**Calculated values of mean nearest-neighbour distance and density, crystals of two elements**

Below are the mean nearest-neighbour distance and density of 8 crystals of two elements. All values come from PBE calculations run in GPAW.

<table>
<tr><th>crystal</th><th>structure</th><th>mean nearest-neighbour distance (Å)</th><th>density (g/cm³)</th></tr>
<tr><td>Pt3Sb</td><td>I4/mmm</td><td>2.81</td><td>17.079</td></tr>
<tr><td>NiRu</td><td>Cmmm</td><td>2.56</td><td>10.411</td></tr>
<tr><td>PdS</td><td>P4_2/m</td><td>2.35</td><td>6.484</td></tr>
<tr><td>GeO2</td><td>fluorite</td><td>2.09</td><td>6.193</td></tr>
<tr><td>LiAg</td><td>I4_1/amd</td><td>2.81</td><td>5.782</td></tr>
<tr><td>Ge13C3</td><td>Cm</td><td>2.23</td><td>5.268</td></tr>
<tr><td>SiSn</td><td>P3m1</td><td>2.54</td><td>4.390</td></tr>
<tr><td>Ca2P</td><td>R-3m</td><td>2.84</td><td>1.768</td></tr>
</table>

Of the crystals in the table, Ca2P has the largest mean nearest-neighbour distance, at 2.84 Å, and GeO2 has the smallest mean nearest-neighbour distance, at 2.09 Å. Sorting by density does not produce any recognizable order in the mean nearest-neighbour distance.